Calculated mean nearest-neighbour distance and work function of films with (110) faces that contain tin

This table covers 8 films with (110) faces that contain tin. The columns give mean nearest-neighbour distance and work function, calculated with PBE in Quantum ESPRESSO 7.5.

| crystal | crystal structure | film | mean nearest-neighbour distance (Å) | work function (eV) |
|---|---|---|---|---|
| In2AgSn(110) | P4/mmm | 4.7 Å | 3.070 | 4.2 |
| LiSn(110) | P2/m | 8.1 Å | 2.976 | 4.0 |
| Li2SnPb(110) | Heusler | 5.0 Å | 2.947 | 3.3 |
| Ge2Sn3(110) | – | 10 Å, Ge at the surface | 2.874 | 4.5 |
| CuSnP2(110) | I-42d | 3.9 Å | 2.288 | 5.2 |
| Sn(110) | – | 10 Å, Sn at the surface | 3.006 | 4.2 |
| NiCuAgSn(110) | F-43m | 8.9 Å | 2.633 | 4.3 |
| Si2Sn3(110) | – | 10 Å, Si at the surface | 2.822 | 4.8 |

A larger work function mostly goes with a smaller mean nearest-neighbour distance. Compare In2AgSn(110) and Li2SnPb(110). For In2AgSn(110), the work function is 4.2 eV, for Li2SnPb(110) it is 3.3 eV. So the work function of In2AgSn(110) is larger. But the mean nearest-neighbour distance of In2AgSn(110), 3.070 Å, is larger than that of Li2SnPb(110), 2.947 Å. The work function is largest for CuSnP2(110) (5.2 eV) and smallest for Li2SnPb(110) (3.3 eV).